Below are surface energy, mean nearest-neighbour distance, band gap and ionisation energy of 13 films that contain oxygen. They come from PBE calculations run in GPAW.

| crystal | crystal structure | film | surface energy (J/m²) | mean nearest-neighbour distance (Å) | band gap (eV) | ionisation energy (eV) |
|---|---|---|---|---|---|---|
| MgSn2O3(010) | P2_1/m | 6.0 Å | 0.48 | 2.065 | 1.55 | 4.61 |
| MgO(001) | rock salt | 8.5 Å | 0.88 | 2.117 | 3.53 | 5.24 |
| CdO(110) | zinc blende | 9.1 Å | 0.70 | 2.162 | 0.55 | 5.64 |
| ZnO(10-10) | wurtzite | 8.5 Å | 0.85 | 1.925 | 1.03 | 5.81 |
| ZrO2(001) | I4_1/amd | 8.1 Å | 1.10 | 2.078 | 3.26 | 5.95 |
| SrTiO3(100) | I4/mcm | 11.1 Å | 0.89 | 2.005 | 2.52 | 6.18 |
| GeO2(001) | P4_2/mnm | 8.7 Å | 1.93 | 1.845 | 0.44 | 7.03 |
| Al2O3(10-11) | R-3c | 4.0 Å | 1.90 | 1.744 | 3.36 | 7.06 |
| SrMoGeO6(11-20) | P312 | 7.7 Å | 0.68 | 1.898 | 1.42 | 7.14 |
| TiO2(100) | C2/m | 17.6 Å | 0.73 | 1.857 | 2.74 | 7.45 |
| HfSnO4(110) | I4_1md | 4.8 Å | 1.15 | 1.993 | 2.33 | 7.78 |
| ZnWO4(001) | P2/c | 5.0 Å | 0.44 | 1.808 | 3.83 | 7.82 |
| SiGeO4(001) | P2/c | 4.7 Å | 0.55 | 1.660 | 3.58 | 7.84 |

In these data, the band gap does not follow the surface energy in any clear way. GeO2(001) and Al2O3(10-11) have nearly the same surface energy, 1.93 J/m² and 1.90 J/m². Their band gap differs clearly: 0.44 eV against 3.36 eV. Of all entries, GeO2(001) has the highest surface energy (1.93 J/m²). ZnWO4(001) has the lowest (0.44 J/m²).